## Data brief: volume per atom and density of crystals of space group Pm-3m

Using the unnamed code, PBE calculations were carried out for 14 crystals of space group Pm-3m. The table holds their calculated volume per atom and density. Mean atomic masses were taken from the chemical formulas, not from the calculations.

```
crystal  volume per atom (Å³)  density (g/cm³)  mean atomic mass (u)
Au3ClO                  18.87             11.3                 128.5
Pb                      34.52             10.0                 207.2
In                      29.64              6.4                 114.8
Zn3C4                   10.07              5.8                  34.9
YAl3N4                  10.55              4.4                  28.2
Ca3Pb2                  42.07              4.2                 106.9
Be3GeO                   9.60              4.0                  23.1
Sn3Cl5                  28.68              3.9                  66.7
Na3ZrHf                 31.07              3.6                  67.7
P                       14.60              3.5                  31.0
Na3TeH                  21.57              3.0                  39.5
Cs3C2                   47.85              2.9                  84.6
B3N2                     7.46              2.7                  12.1
Cs4Br                   86.35              2.4                 122.3
```

- A higher mean atomic mass tended to go with a larger volume per atom.
- An exception appeared between Au3ClO and Na3ZrHf. The mean atomic mass was 128.5 u for Au3ClO and 67.7 u for Na3ZrHf, but the volume per atom was 18.87 Å³ and 31.07 Å³, so the volume per atom of Au3ClO was smaller.
- Cs4Br had the largest volume per atom, at 86.35 Å³, and B3N2 the smallest, at 7.46 Å³.